The following table gives calculated values for 8 crystals of three elements: the minimum direct gaps, obtained with GFN1-xTB in tblite. The geometry of each crystal was taken from a previous relaxation with PBEsol. Note on the mass column: these values follow from the formulas and are not calculated results.

| crystal | minimum direct gap (eV) | mean atomic mass (u) |
|---|---|---|
| HfTi3O8 (Cm) | 1.86 | 37.5 |
| Si6PbC7 (R3m) | 2.28 | 32.8 |
| Si7PbC8 (R3m) | 2.37 | 31.2 |
| HfSi6C7 (R3m) | 1.60 | 30.8 |
| Si4SnC5 (Cm) | 2.05 | 29.1 |
| Si4SnC5 (R3m) | 2.92 | 29.1 |
| TiSi5C6 (P3m1) | 0.88 | 21.7 |
| B7PN6 (I-4m2) | 3.47 | 13.6 |

The minimum direct gap does not rise or fall with the mean atomic mass in any consistent manner here. The largest minimum direct gap belongs to B7PN6, at 3.47 eV. The smallest minimum direct gap belongs to TiSi5C6, at 0.88 eV.